**The change in volume per atom, substitution energy and distance to the site's neighbours of point defects in crystals that contain indium**

For 7 point defects in crystals that contain indium, the change in volume per atom, substitution energy and distance to the site's neighbours were calculated with MACE-MPA-0 using MACE 0.3.16, and the results are collected in the following table.

```
crystal	crystal structure	defect	change in volume (%)	substitution energy (eV)	mean distance to neighbours (Å)
AlGa2In3N6	Cm	Si-doped, cell of 36 atoms	-1.30	-1.32	1.8089
In4CuAg	I422	Li-doped, cell of 24 atoms	-0.99	-0.48	2.8455
Al2InP3	Cm	Sn-doped, cell of 36 atoms	-0.22	0.51	2.5542
Al2InAsP2	P3m1	Se-doped, cell of 24 atoms	0.25	-0.14	2.6563
In2CdO4	spinel	Sb-doped, cell of 28 atoms	1.35	1.11	2.2142
Sc2AlIn2N5	R3m	Cd-doped, cell of 40 atoms	2.42	3.65	2.3385
InN	rock salt	Se-doped, cell of 32 atoms	5.84	1.23	2.5927
```

Among all entries, the largest change in volume per atom is found for Se-doped InN and the smallest change in volume per atom for Si-doped AlGa2In3N6, with values of 5.84 % and −1.30 % respectively. Sorting the crystals by substitution energy reveals a general tendency for the change in volume per atom to be larger where the substitution energy is higher. Comparing Sn-doped Al2InP3 with Se-doped Al2InAsP2 shows a departure from the tendency: Sn-doped Al2InP3 has the higher substitution energy (0.51 eV versus −0.14 eV) but the smaller change in volume per atom (−0.22 % versus 0.25 %). Separating the table into the 3 crystals that contain nitrogen and the rest gives mean values of the change in volume per atom of 2.32 % and 0.10 % respectively. All defects considered here are neutral. Their energies are given for atoms exchanged with the pure elements.